### Crystals that contain phosphorus: formation energy and band gap

The table holds the formation energy and band gap of 10 crystals that contain phosphorus. All values are my own calculations with PBE, run in GPAW 26.7.0.

| crystal | structure | formation energy (eV/atom) | band gap (eV) |
|---|---|---|---|
| Al6SbAs4P | Cm | −0.4386 | 1.282 |
| AlIn2BiP2 | P3m1 | −0.1493 | 0.000 |
| AlPO4 | I-4 | −2.5672 | 5.679 |
| Pd4BiAs2PBr4 | P1 | −0.2051 | 0.000 |
| Na5SrCaP3 | I-4m2 | −0.5540 | 0.652 |
| ZnGeSn2P4 | I-4 | 0.0139 | 0.000 |
| Al8AsP7 | Pmm2 | −0.6139 | 1.466 |
| MgVAsP | P-6m2 | −0.4371 | 0.000 |
| CrFeBP | Pmn2_1 | −0.1990 | 0.000 |
| Al12Sb3As8P | Cm | −0.3984 | 1.275 |

As a rule, a higher formation energy goes with a smaller band gap in this table. Al6SbAs4P does not fit this: its formation energy is higher than that of Na5SrCaP3 (−0.4386 eV/atom against −0.5540 eV/atom), yet its band gap is larger (1.282 eV against 0.652 eV). Whether all of these crystals can be made is not something these calculations show. Some of them have only been proposed on paper.